# Values of distance to the site's neighbours and change in volume per atom in point defects in crystals that contain lithium

This entry gives the calculated distance to the site's neighbours and change in volume per atom for 6 point defects in crystals that contain lithium, obtained with SCAN in VASP 6.6.1.

| crystal | crystal structure | defect | mean distance to neighbours (Å) | change in volume (%) |
|---|---|---|---|---|
| LiCo6P4 | P-6m2 | 12.5% Te | 2.4079 | 5.53 |
| LiInO | P4/mmm | 25% Mg, −1.5% biaxial strain in the (001) plane | 2.0325 | 4.76 |
| LiScSn | half-Heusler | Pb-doped, cell of 24 atoms | 2.9747 | 4.00 |
| Li3Al2 | R-3m | Pb-doped, cell of 35 atoms | 3.0131 | 1.80 |
| LiSb | P4/mmm | Au-doped, cell of 32 atoms | 3.0747 | 0.17 |
| LiPt2Sn | P6_3/mmc | Zn-doped, cell of 32 atoms | 3.0227 | 0.12 |

LiCo6P4 with 12.5% Te shows the largest change in volume per atom in the table, at 5.53 %, while Zn-doped LiPt2Sn shows the smallest change in volume per atom, at 0.12 %. As a rule, the change in volume per atom is smaller where the distance to the site's neighbours is larger, with some exceptions. LiCo6P4 with 12.5% Te runs against this trend. Its distance to the site's neighbours is larger than that of LiInO with 25% Mg (2.4079 Å against 2.0325 Å), yet its change in volume per atom is larger (5.53 % against 4.76 %). With distances to the site's neighbours of 2.9747 Å and 3.0131 Å, Pb-doped LiScSn and Pb-doped Li3Al2 are close in distance to the site's neighbours. Their changes in volume per atom, 4.00 % and 1.80 %, are not.